For 7 crystals that contain tungsten, the Poisson's ratio, elastic constant C11 and elastic constant C44 were calculated with PET-MAD-S 1.6 using UPET, and the results are collected in the table below.

```
crystal	structure	Poisson's ratio	C11 (GPa)	C44 (GPa)
WO3	R-3c	0.088	140.62	40.5
Ti3W5	Im-3m	0.367	273.85	68.8
Al5PtW2	P4/mmm	0.295	263.73	81.0
Al5RhW2	P4/mmm	0.293	252.52	87.2
RuWO4	P-42_1m	0.319	310.55	97.8
InW3	Fm-3m	0.403	251.75	138.4
HfWN2	P-6	0.262	457.88	182.5
```

No clear relationship between the elastic constant C44 and the Poisson's ratio emerges from this table. Of the crystals listed, InW3 has the highest Poisson's ratio, at 0.403, and WO3 the lowest Poisson's ratio, at 0.088.